Crystals that contain nitrogen: densities

The table below gives the calculated densities of 11 crystals that contain nitrogen, obtained with r2SCAN+D3(BJ)-ATM in the unnamed plane-wave code. The mean atomic mass is not a calculated result but follows from the formula.

```
crystal       structure  mean atomic mass (u)  density (g/cm³)
La4S3N2            Pnnm                 75.54            5.354
Ca2H3NO6          P-62m                 16.10            2.804
ZnGeN2            P-6m2                 41.51            5.448
MgGeN2            I-42d                 31.24            4.455
Ga3As2N           I-4m2                 62.17            5.678
HfMoCN             P3m1                 75.11           11.247
Zr3Mo3C2N4        P-3m1                 53.46            7.676
Sc2N           I4_1/amd                 34.64            3.639
Y2AlGa2InN6          P1                 45.26            5.507
CuH12C4I2N20       P4nc                 16.86            2.276
Nb4CN3             P3m1                 53.21            8.043
```

Of these crystals, HfMoCN has the highest density, at 11.247 g/cm³, whilst CuH12C4I2N20 has the lowest density, at 2.276 g/cm³. In most cases a crystal with a higher mean atomic mass also has a higher density. Not every pair fits. La4S3N2 has a mean atomic mass of 75.54 u and Nb4CN3 one of 53.21 u, yet the density of La4S3N2 (5.354 g/cm³) is lower than that of Nb4CN3 (8.043 g/cm³). The lower density of La4S3N2 comes from the room its atoms occupy, 23.43 Å³ per atom against 10.99 Å³ for Nb4CN3, which outweighs their greater mass. Averaged over the 4 crystals that contain carbon, the density is 7.310 g/cm³. For the others it is 4.698 g/cm³.

Some of these crystals exist only on paper, and calculations of this sort do not show which of them can be made.